## Elastic constant C13 and bulk modulus for a set of crystals of space group R3m

Calculated elastic constant C13 and bulk modulus are tabulated for 10 crystals of space group R3m. Calculations were done with PET-OMat-S in UPET. Calculations like these leave open whether all of the crystals can be made. Some of them are only known on paper.

```
crystal       C13 (GPa)  bulk modulus (GPa)
Ta3WMo3          185.18                 234
HfTi4V2N7        182.62                 260
Mn2NiAuAs2        82.68                  95
ScTaPd2Pb2        75.20                 107
Li2MnCo3O8        57.33                 114
Mg2Pb3Se2S3       38.92                  53
Al5Ga3B2As10      34.42                  70
Al2Ga3Sb2P3       32.96                  60
Zn2TeSe           26.76                  48
Al2Ga2Sb3As       23.54                  50
```

The bulk modulus ranges from 48 GPa for Zn2TeSe to 260 GPa for HfTi4V2N7. Where the bulk modulus is higher, the elastic constant C13 is usually higher as well. Compare Li2MnCo3O8 (bulk modulus 114 GPa, elastic constant C13 57.33 GPa) with Mn2NiAuAs2 (bulk modulus 95 GPa, elastic constant C13 82.68 GPa). Li2MnCo3O8 has the higher bulk modulus, yet the lower elastic constant C13. The mean bulk modulus is 60 GPa for the 3 crystals that contain gallium and 130 GPa for all others.